**Formation energy, mean nearest-neighbour distance and minimum direct gap computed for crystals that contain silicon**

We calculated the formation energy, mean nearest-neighbour distance and minimum direct gap of 17 crystals that contain silicon with LDA, using CP2K. The results are listed below. The column for mean atomic mass comes from the formula, not from the calculations.

| crystal | structure | formation energy (eV/atom) | mean nearest-neighbour distance (Å) | minimum direct gap (eV) | mean atomic mass (u) |
|---|---|---|---|---|---|
| SiSn | wurtzite | 0.152 | 2.56 | 0.3 | 73 |
| CaSiAs2 | I-42d | -0.586 | 2.47 | 1.2 | 55 |
| MgSiAs2 | I-42d | -0.289 | 2.41 | 1.4 | 51 |
| Si3Ge12Sn | Pm | 0.033 | 2.40 | 0.2 | 67 |
| SiGe2 | P-3m1 | 0.011 | 2.37 | 0.9 | 58 |
| Zn2SiGeAs4 | Pc | -0.142 | 2.37 | 0.7 | 66 |
| SiGe | Cm | 0.012 | 2.35 | 1.0 | 50 |
| Si9Sn | I-4 | 0.038 | 2.35 | 1.2 | 37 |
| Si13C | R3 | 0.055 | 2.17 | 1.3 | 27 |
| SiS2 | Ibam | -0.748 | 2.12 | 2.7 | 31 |
| Mg3SiGe2N6 | C2/m | -0.857 | 2.00 | 2.9 | 28 |
| TiSiC2 | P-4m2 | -0.014 | 1.92 | 0.2 | 25 |
| Si5PbC6 | P3m1 | 0.159 | 1.88 | 2.3 | 35 |
| MgSiN2 | I-42d | -1.472 | 1.83 | 3.8 | 20 |
| SiGeO4 | Pmn2_1 | -2.502 | 1.80 | 3.3 | 27 |
| ZrSi2O6 | C222 | -3.114 | 1.65 | 5.2 | 27 |
| TiSi2O6 | C222 | -3.051 | 1.63 | 4.3 | 22 |

Crystals with a larger mean nearest-neighbour distance mostly have a higher mean atomic mass as well. The tendency does not hold for Si13C and Si5PbC6. Although Si13C has a larger mean nearest-neighbour distance (2.17 Å against 1.88 Å), its mean atomic mass of 27 u is lower than the 35 u of Si5PbC6. With a mean nearest-neighbour distance of 2.37 Å for Zn2SiGeAs4 and 2.35 Å for Si9Sn, the two are close, yet their mean atomic masses differ: 66 u against 37 u.